## Data on crystals with the zinc-blende structure: lattice parameter a and maximum zone-centre phonon frequency without LO shift

The following data cover 8 crystals with the zinc-blende structure. Their lattice parameter a and maximum zone-centre phonon frequency without LO shift were calculated with vdW-DF-C09, using SIESTA.

| crystal | a (Å) | max. phonon at Γ, no LO shift (cm⁻¹) |
|---|---|---|
| GaN | 4.52 | 541 |
| GaP | 5.49 | 357 |
| GaAs | 5.71 | 268 |
| AlAs | 5.71 | 360 |
| InAs | 6.12 | 218 |
| GaSb | 6.17 | 226 |
| GaBi | 6.39 | 180 |
| InSb | 6.56 | 179 |

The maximum zone-centre phonon frequencies without LO shift and lattice parameters a broadly run in opposite directions: crystals with a higher maximum zone-centre phonon frequency without LO shift mostly show a smaller lattice parameter a. Compare AlAs with GaP: the maximum zone-centre phonon frequency without LO shift is 360 cm⁻¹ for AlAs and 357 cm⁻¹ for GaP, so higher for AlAs, whereas the lattice parameter a of AlAs, 5.71 Å, is larger than that of GaP, 5.49 Å.